## Calculated mean nearest-neighbour distance and formation energy of crystals that contain sodium

Calculations were carried out with VASP at the PBEsol level for 12 crystals that contain sodium. The mean nearest-neighbour distance and formation energy obtained are listed below.

| crystal | mean nearest-neighbour distance (Å) | formation energy (eV/atom) |
|---|---|---|
| NaTi2O4 (Imm2) | 1.9432 | −2.78 |
| CsNaSn2Cl6 (P4/mmm) | 2.9490 | −1.33 |
| NaSr2TaS6 (Fm-3m) | 2.6119 | −1.09 |
| Na2Li2SeO (R-3m) | 2.4004 | −1.07 |
| Na4SeS (Pmmn) | 2.8324 | −1.05 |
| NaInSe2 (I-42d) | 2.6601 | −0.77 |
| NaIBr2O2 (Cmcm) | 2.1926 | −0.76 |
| NaCa6LiN2 (P-6m2) | 2.6356 | −0.49 |
| Na2Li4HgPb (P4/mmm) | 2.9787 | −0.24 |
| Na2Mg2TeC (Pmm2) | 2.5051 | 0.09 |
| NaLi6Sc (R-3m) | 2.9729 | 0.15 |
| NaCuSnN2 (P-4m2) | 2.2397 | 0.34 |

The highest formation energy in the table is found for NaCuSnN2 (0.34 eV/atom), and the lowest for NaTi2O4 (−2.78 eV/atom). From the values obtained, no clear connection between the formation energy and the mean nearest-neighbour distance is found. Averaged over the 3 crystals that contain oxygen, the formation energy is −1.54 eV/atom. For the remaining crystals, the average is −0.49 eV/atom. No conclusion on whether each of these crystals can be made is drawn from calculations of this kind. Some exist only on paper.